We calculated band gap and effective electron mass for 8 crystals that contain lithium with PBEsol, using GPAW, and put the results in the table below. For the structures, we started from ones relaxed with PBE. The mean atomic mass is fixed by the formula alone and isn't an output of the calculations.

| crystal | structure | band gap (eV) | mean atomic mass (u) | electron mass (mₑ) |
|---|---|---|---|---|
| Li2AgBr3 | C2/m | 2.4 | 60.24 | 0.307 |
| Na3LiBrCl3 | R3m | 4.4 | 32.77 | 0.592 |
| Ba2NaLiSb2 | P-62m | 0.7 | 91.35 | 0.267 |
| LiBiO3 | R-3c | 0.6 | 52.78 | 0.524 |
| Li3PO4 | Pmn2_1 | 5.8 | 14.47 | 0.609 |
| CsLi3O2 | P-3m1 | 2.0 | 30.95 | 0.485 |
| Na3LiBr2Cl2 | Cmm2 | 4.2 | 38.33 | 0.543 |
| Ba2NaLiBi2 | P-62m | 0.4 | 120.42 | 0.073 |

Li3PO4 has the largest effective electron mass here, 0.609 mₑ. At the other end is Ba2NaLiBi2, with 0.073 mₑ. Mean atomic mass and effective electron mass mostly pull in opposite directions in this table. Na3LiBr2Cl2 and CsLi3O2 don't follow the trend. The mean atomic mass of Na3LiBr2Cl2 is 38.33 u, that of CsLi3O2 30.95 u, yet Na3LiBr2Cl2 has the larger effective electron mass: 0.543 mₑ against 0.485 mₑ.